The following table gives calculated density of states near the Fermi level and change in volume per atom for 8 point defects in crystals that contain platinum. The calculations used PBE+D3(BJ) as implemented in GPAW.

| crystal | crystal structure | defect | DOS within 0.4 eV of the Fermi level (states/eV per atom) | change in volume (%) |
|---|---|---|---|---|
| PtIrO4 | P-3m1 | 25% Cl, −1.6% biaxial strain in the (0001) plane | 0.917 | 12.39 |
| PtTeS | P3m1 | As-doped, cell of 27 atoms | 0.273 | 0.76 |
| PtSe2 | CdI2 type | Bi-doped, +1.6% biaxial strain in the (0001) plane, cell of 27 atoms | 0.270 | 1.95 |
| Pt3Se5S | P3m1 | 5% Cl | 0.291 | 0.46 |
| PtSnSe4 | P-3m1 | In-doped, cell of 24 atoms | 0.193 | -1.65 |
| Pt2TeSe2S | Pm | 25% Bi | 0.261 | 3.30 |
| PtSeS | P3m1 | 20% Bi | 0.274 | 2.51 |
| Pt4Te4Se3S | P3m1 | 25% As | 0.349 | -2.96 |

The density of states near the Fermi level is highest for PtIrO4 with 25% Cl, with 0.917 states/eV per atom, and lowest for In-doped PtSnSe4, with 0.193 states/eV per atom. The change in volume per atom does not follow the density of states near the Fermi level in any evident manner here.